**Computed values for crystals that contain hafnium: band gaps**

Calculations with r2SCAN+rVV10 in VASP give the band gaps of the 8 crystals that contain hafnium listed in the table below. The geometry of each crystal comes from an earlier relaxation with r2SCAN, which is a different method from the one used here. One column stands apart: the mean atomic mass is fixed by the formula and is not a result of the calculations.

| crystal | structure | mean atomic mass (u) | band gap (eV) |
|---|---|---|---|
| Zr4Hf3N7 | C2/m | 71 | 0.00 |
| ZrHf2TiO8 | Cmmm | 52 | 3.00 |
| Hf2Ir | I4/mcm | 183 | 0.00 |
| Hf4CN3 | C2/m | 96 | 0.00 |
| Sr3ZrHf2O9 | P4/mmm | 57 | 4.04 |
| HfMoN2 | C2/m | 76 | 0.00 |
| HfSi2GeO8 | P3 | 36 | 5.11 |
| HfO2 | rutile | 70 | 4.51 |

If we separate the 4 crystals that contain oxygen from the rest, the mean band gap is 4.17 eV in the first group and 0.00 eV in the second. Crystals with a larger band gap tend to have a lower mean atomic mass, though the rule is not without exceptions. Compare HfO2 with ZrHf2TiO8. The band gap is 4.51 eV for HfO2 and 3.00 eV for ZrHf2TiO8, so that of HfO2 is larger. Even so, the mean atomic mass of HfO2, 70 u, is higher than that of ZrHf2TiO8, 52 u.